Computed lattice thermal conductivities at 300 K across crystals that contain oxygen

The table lists the lattice thermal conductivities at 300 K of 9 crystals that contain oxygen, calculated with PET-MAD-S 1.6 in UPET. The column of mean atomic mass follows from composition alone.

```
crystal   structure  lattice thermal conductivity at 300 K (W/(m K))  mean atomic mass (u)
MgCdC2O6        R-3                                             6.07                 25.67
SnO2         rutile                                            42.86                 50.24
GeO2          I-42d                                            14.65                 34.88
MgO        wurtzite                                            93.90                 20.15
AlBO3          R-3c                                            40.73                 17.16
Ti2N2O       I4/mmm                                            24.33                 27.95
Sr2TiO4      I4/mmm                                             6.02                 41.01
Na2O         rutile                                             7.26                 20.66
ScTaO4         P2/c                                             8.42                 48.32
```

MgO shows the highest lattice thermal conductivity at 300 K, 93.90 W/(m K), while Sr2TiO4 shows the lowest lattice thermal conductivity at 300 K, 6.02 W/(m K). Within this set, the mean atomic mass does not follow the lattice thermal conductivity at 300 K in any clear way. Although MgCdC2O6 and Sr2TiO4 differ little in lattice thermal conductivity at 300 K, with 6.07 W/(m K) and 6.02 W/(m K), the mean atomic mass is 25.67 u for MgCdC2O6 and 41.01 u for Sr2TiO4.